The work function and density of states near the Fermi level of 9 films with (010) faces were obtained from AM05 calculations performed with SIESTA and are collected in the table. Prior to these calculations, the structures were relaxed with PBE.

```
crystal         crystal structure    film  work function (eV)  DOS within 0.2 eV of the Fermi level (states/eV per atom)
TiTaSi4(010)                 Amm2   5.3 Å               4.362                                                       0.62
WMoSi4(010)                  Cmmm  15.7 Å               4.352                                                       0.33
CrFeTe2(010)                 Imm2  11.4 Å               4.351                                                       0.69
Nb3AsP2(010)                 Imm2  10.1 Å               4.296                                                       0.61
TiVSi4(010)                  Amm2   5.2 Å               4.266                                                       0.73
NiPdSi2(010)               Pmc2_1  11.9 Å               4.205                                                       0.46
NbMo(010)                    Cmmm   6.9 Å               4.194                                                       1.13
CoNiSiGe(010)              Pmc2_1   5.9 Å               3.932                                                       0.54
HfCo2WSi2(010)             Pmc2_1  21.2 Å               3.451                                                       0.60
```

The density of states near the Fermi level and the work function appear to be unrelated within this set. A mean density of states near the Fermi level of 0.55 states/eV per atom is obtained for the 6 crystals that contain silicon, compared with 0.81 states/eV per atom for the rest. The highest density of states near the Fermi level in the table is found for NbMo(010) (1.13 states/eV per atom), and the lowest for WMoSi4(010) (0.33 states/eV per atom).